The effective electron mass and band gap of crystals that contain calcium

Below are calculated values for 6 crystals that contain calcium. The table gives the effective electron mass and band gap, computed with RPBE in VASP. Relaxation of the structures was done earlier, with PBE. The calculations do not give the mean atomic mass. It is derived from the formula of each crystal.

```
crystal	electron mass (mₑ)	band gap (eV)	mean atomic mass (u)
Cs5Ca2As3 (I4/mmm)	0.2	0.32	96.95
Cs4RbCa2As3 (I4/mmm)	0.2	0.41	92.20
Cs3Rb2Ca2As3 (Imm2)	0.2	0.34	87.46
Ca2HfSnO6 (Amm2)	0.4	3.13	47.34
Ca2ZrSnO6 (Amm2)	0.5	2.98	38.61
BaCaTi2O6 (P4/mmm)	0.6	1.80	36.91
```

Crystals with a larger band gap mostly have a lower mean atomic mass. Compare Ca2HfSnO6 with BaCaTi2O6. The band gap is 3.13 eV for Ca2HfSnO6 and 1.80 eV for BaCaTi2O6. The mean atomic mass is 47.34 u for Ca2HfSnO6 and 36.91 u for BaCaTi2O6, so it is higher for the crystal with the larger band gap. The 3 crystals that contain oxygen have a mean band gap of 2.64 eV. The others have a mean of 0.36 eV.